Calculated density, elastic constant C44 and elastic constant C33 of crystals that contain lutetium

Below are 11 crystals that contain lutetium with their density, elastic constant C44 and elastic constant C33. Each value was computed in UPET 0.3.1 at the PET-MAD-S 1.6 level.

```
crystal     structure  density (g/cm³)  C44 (GPa)  C33 (GPa)
LuYAl4C4         P4/m              4.6       9.04     106.39
Lu2Y             R-3m              8.1      15.71      71.82
Lu2GaInSe6      P-3m1              6.0      16.40      95.36
LuIn2Ge        P4/mmm              9.1      24.33      87.48
LuMgCuAs2        P3m1              6.9      41.16      91.14
Lu6ZnGeC2      P4/mmm             10.0      62.89     216.85
LuGaIn2O6          R3              7.9      69.05     235.54
Lu2InN3         P-3m1             10.9      88.51     356.31
LuRuB           P-62m             11.3     103.30     283.75
Lu2InN3        I4/mmm             10.8     132.37     333.09
LuScInN3         I4mm              8.4     137.19     322.02
```

The density spans from 4.6 g/cm³ for LuYAl4C4 to 11.3 g/cm³ for LuRuB. A higher density usually goes with a higher elastic constant C44 in this table.

LuIn2Ge goes against this. Its density is higher than that of LuGaIn2O6 (9.1 g/cm³ against 7.9 g/cm³). Yet its elastic constant C44 is lower (24.33 GPa against 69.05 GPa). Split the table by whether the crystals contain nitrogen. The 3 that do have a mean density of 10.0 g/cm³. The others have 8.0 g/cm³.